Computed change in volume per atom, distance to the site's neighbours and substitution energy of copper-doped crystals

Below are the change in volume per atom, distance to the site's neighbours and substitution energy of 14 copper-doped crystals, all calculated with SevenNet-l3i5 in SevenNet 0.13.0.

| crystal | crystal structure | defect | change in volume (%) | mean distance to neighbours (Å) | substitution energy (eV) |
|---|---|---|---|---|---|
| ZnGa2O4 | spinel | Cu-doped, cell of 28 atoms | -0.123 | 1.9997 | 2.69 |
| CdHg2S3 | P3m1 | Cu-doped, cell of 24 atoms | -2.891 | 2.3350 | 1.07 |
| CaSe | rock salt | Cu-doped, cell of 32 atoms | 0.349 | 2.8209 | 4.50 |
| Ti | hcp | Cu-doped, cell of 36 atoms | -1.186 | 2.8347 | -0.14 |
| MgZnSn2O6 | R3 | Cu-doped, cell of 40 atoms | -0.036 | 2.0657 | 2.27 |
| Al2PtRu | Heusler | Cu-doped, cell of 32 atoms | -0.241 | 2.6265 | 1.94 |
| PdSe2 | Pa-3 | Cu-doped, cell of 24 atoms | -0.656 | 2.6310 | 0.40 |
| Cd2SeS | P3m1 | Cu-doped, cell of 36 atoms | -1.739 | 2.4083 | 1.16 |
| MgAlGaO4 | Imma | Cu-doped, cell of 28 atoms | -0.152 | 1.9894 | 5.01 |
| AuSn | NiAs type | Cu-doped, cell of 32 atoms | -1.202 | 2.8056 | 0.37 |
| MgHgTeSe | R3m | Cu-doped, cell of 28 atoms | -2.897 | 2.5089 | 0.23 |
| LaRu2P2 | I4/mmm | Cu-doped, cell of 25 atoms | -0.331 | 2.3838 | 0.92 |
| LaRu2 | cubic Laves | Cu-doped, cell of 24 atoms | -0.261 | 2.7457 | -0.30 |
| MgTa2O6 | P4_2/mnm | Cu-doped, cell of 36 atoms | -0.088 | 2.1218 | 5.17 |

In terms of change in volume per atom, the range runs from -2.897 % for Cu-doped MgHgTeSe up to 0.349 % for Cu-doped CaSe. Broadly speaking, a crystal with a larger change in volume per atom also has a higher substitution energy, but the pattern is not strict. Cu-doped LaRu2 doesn't follow this. Its change in volume per atom is larger than that of Cu-doped CdHg2S3 (-0.261 % against -2.891 %), yet its substitution energy, -0.30 eV, is lower than the 1.07 eV of Cu-doped CdHg2S3.

These are neutral defects. The energies assume the atoms are exchanged with the pure elements.